# Lattice parameter a and minimum direct gap across crystals of space group P-3m1 that contain iodine

For 9 crystals of space group P-3m1 that contain iodine, we calculated the lattice parameter a and minimum direct gap. The calculations used r2SCAN and were carried out in GPAW. No calculation was needed for the mean atomic mass. The chemical formula fixes it.

```
crystal   a (Å)  minimum direct gap (eV)  mean atomic mass (u)
CsInI2   5.1326                      2.8                 125.4
CsKI2    5.1127                      4.4                 106.5
CsNaI2   4.8548                      4.2                 102.4
CsLiI2   4.6593                      4.0                  98.4
KAgI2    4.5687                      3.0                 100.2
Na2AgI3  4.4954                      3.1                  89.1
Y3C2I    3.7373                      0.6                  69.6
Lu3C2I   3.6336                      0.7                 112.6
Sc3C2I   3.5058                      1.0                  47.6
```

As a rule, the lattice parameter a is larger where the minimum direct gap is larger. CsLiI2 and CsInI2 go against this tendency. CsLiI2 has the larger minimum direct gap, 4.0 eV against 2.8 eV. Yet its lattice parameter a is smaller, 4.6593 Å against 5.1326 Å. On average, the lattice parameter a is 3.6256 Å for the 3 crystals that contain carbon. For the rest, it is 4.8039 Å.